This table gives the volume per atom and effective hole mass of 9 crystals of four elements, as obtained from PBE calculations carried out in the unnamed plane-wave code.

```
crystal,volume per atom (Å³),hole mass (mₑ)
Mg5HgSe2S4 (Cm),24.885,0.57
Na4SiGeS6 (Cm),25.184,1.59
Mg2ZrHfS6 (R3),21.218,0.57
Zr2HfGeO8 (Pmm2),11.295,1.42
Ca4BiPO (I4mm),24.771,0.29
Zn3CdSeS3 (Amm2),22.398,0.34
SiGe2SnO8 (P-1),9.954,1.41
ScAl3In2N6 (P3m1),13.036,0.51
TiSi2SnO8 (Cmmm),9.768,1.58
```

For these crystals, the effective hole mass and the volume per atom appear to vary independently of each other. If the table is split into the 4 crystals that contain sulfur and the others, the mean volume per atom is 23.421 Å³ for the first group and 13.765 Å³ for the second. The effective hole mass hardly distinguishes Na4SiGeS6 (1.59 mₑ) from TiSi2SnO8 (1.58 mₑ), but the volume per atom does: 25.184 Å³ against 9.768 Å³. At the two ends of the range in volume per atom are Na4SiGeS6, with 25.184 Å³, and TiSi2SnO8, with 9.768 Å³.

Whether all of these crystals can be made is not something these calculations show, and some exist only on paper.